Here we consider 11 crystals that contain silicon and report their formation energy and mean nearest-neighbour distance, which were calculated at the PBEsol level with Quantum ESPRESSO 7.5. The calculations leave open whether all of these crystals can be made. Several exist, so far, only on paper.

| crystal | structure | formation energy (eV/atom) | mean nearest-neighbour distance (Å) |
|---|---|---|---|
| Si5Ge3Sn2 | R3m | 0.111 | 2.4335 |
| HgSiSbAs | I2_12_12_1 | 0.094 | 2.5143 |
| SiGe2Sn | P31m | 0.093 | 2.4549 |
| ZrSiGeC | P3m1 | -0.111 | 2.0896 |
| TiCo6Si3Ge3 | P6mm | -0.482 | 2.3554 |
| Ni7PdSi8 | Cm | -0.565 | 2.2793 |
| Ti3Nb3Si4 | Amm2 | -0.815 | 2.4972 |
| ZnCdSi2O6 | Cm | -2.051 | 1.8250 |
| Ti2SiGeO8 | Imm2 | -2.645 | 1.8394 |
| Hf2SiGeO8 | P-1 | -2.826 | 1.8562 |
| Zr2TiSiO8 | Cmm2 | -3.132 | 1.8933 |

A higher formation energy generally goes along with a larger mean nearest-neighbour distance in this set. Not every pair follows this pattern. Although ZrSiGeC has a higher formation energy than Ti3Nb3Si4, -0.111 eV/atom versus -0.815 eV/atom, its mean nearest-neighbour distance of 2.0896 Å is smaller than that of Ti3Nb3Si4, which is 2.4972 Å. A second exception concerns ZnCdSi2O6 and Zr2TiSiO8. Although ZnCdSi2O6 has the higher formation energy (-2.051 eV/atom against -3.132 eV/atom), its mean nearest-neighbour distance is smaller than that of Zr2TiSiO8 (1.8250 Å against 1.8933 Å). If we separate the 4 crystals that contain oxygen from the rest, their mean formation energy is -2.663 eV/atom, against -0.239 eV/atom for the others. The formation energy ranges from -3.132 eV/atom for Zr2TiSiO8 to 0.111 eV/atom for Si5Ge3Sn2.